This table gives calculated values of the lattice parameter a and density of states near the Fermi level for 8 crystals with the fcc structure. The calculations were carried out with revPBE in GPAW 26.7.0.

```
crystal  a (Å)  DOS within 0.2 eV of the Fermi level (states/eV per atom)
Sb       4.809                                                       0.73
Li       4.385                                                       0.50
Ta       4.243                                                       1.24
Ag       4.191                                                       0.28
Ir       3.878                                                       0.95
Rh       3.856                                                       1.42
Fe       3.528                                                       1.57
Mn       3.528                                                       1.51
```

In general, the density of states near the Fermi level is lower where the lattice parameter a is larger, with some exceptions. A case that does not fit is that of Sb and Ag. The lattice parameter a is 4.809 Å for Sb and 4.191 Å for Ag, and the density of states near the Fermi level is 0.73 states/eV per atom and 0.28 states/eV per atom, so the crystal with the larger lattice parameter a here has the higher density of states near the Fermi level.